### Calculated density of states near the Fermi level and formation energy of crystals of space group R-3m

I calculated the density of states near the Fermi level and formation energy of 7 crystals of space group R-3m with PBE, using VASP 6.6.1, and collected the results in the table below. The column with the mean atomic mass comes from the formulas, not from the calculations.

```
crystal     DOS within 0.2 eV of the Fermi level (states/eV per atom)  mean atomic mass (u)  formation energy (eV/atom)
ZnGeS2                                                           0.06                 50.53                      -0.337
LiAu                                                             0.30                101.95                      -0.412
AlGa                                                             0.42                 48.35                       0.034
Ga5Bi                                                            0.42                 92.93                       0.073
Al4CoAg                                                          0.51                 45.79                      -0.187
TiNbAl2Ru4                                                       0.56                 74.88                      -0.705
Ni2Cu3                                                           0.71                 61.60                       0.007
```

Of all the crystals here, Ni2Cu3 has the highest density of states near the Fermi level (0.71 states/eV per atom) and ZnGeS2 the lowest density of states near the Fermi level (0.06 states/eV per atom). I could not find a clear link between the mean atomic mass and the density of states near the Fermi level in these data.